### Calculated mean nearest-neighbour distance, formation energy, density of states near the Fermi level and density in crystals of space group P-6m2

Here 15 crystals of space group P-6m2 are listed with mean nearest-neighbour distance, formation energy, density of states near the Fermi level and density. These values were calculated in GPAW 26.7.0 with PBEsol. Calculations of this kind do not show whether all of these crystals can be made. Some of them exist only on paper.

| crystal | mean nearest-neighbour distance (Å) | formation energy (eV/atom) | DOS within 0.2 eV of the Fermi level (states/eV per atom) | density (g/cm³) |
|---|---|---|---|---|
| NiMo5 | 2.6590 | 0.3333 | 1.1 | 10.107 |
| NiIr5 | 2.6300 | 0.0816 | 1.3 | 20.779 |
| CoSbTe2S2 | 2.6812 | 0.0009 | 0.6 | 6.521 |
| V6GeSn | 2.5997 | -0.1265 | 1.3 | 7.271 |
| MgNi4Ge | 2.3750 | -0.1749 | 0.6 | 7.823 |
| NbCo6W | 2.4602 | -0.1877 | 1.0 | 11.515 |
| TaNbCo6 | 2.4568 | -0.2480 | 0.9 | 11.230 |
| NiPd2IrGe2 | 2.4886 | -0.3096 | 0.5 | 12.137 |
| Sc2AlBi3 | 2.9642 | -0.3342 | 0.4 | 7.746 |
| Sc2AlSb3 | 2.8844 | -0.5477 | 0.3 | 5.480 |
| ScTaInC | 2.4142 | -0.6175 | 0.3 | 9.011 |
| Ti4AlSbC2 | 2.3052 | -0.7497 | 0.4 | 5.364 |
| ZrHfInC | 2.4798 | -0.7910 | 0.3 | 9.383 |
| Sc2AlAs3 | 2.6934 | -0.8898 | 0.2 | 4.794 |
| Ba2Hf2P3I3 | 2.8821 | -1.0037 | 0.2 | 5.998 |

The table shows a tendency. As the density of states near the Fermi level grows, the formation energy mostly grows as well. Compare NbCo6W with CoSbTe2S2. The density of states near the Fermi level of NbCo6W is higher: 1.0 states/eV per atom against 0.6 states/eV per atom. The formation energy of NbCo6W is lower: -0.1877 eV/atom against 0.0009 eV/atom. The 4 crystals that contain scandium have a mean density of states near the Fermi level of 0.3 states/eV per atom. For the others the mean is 0.7 states/eV per atom.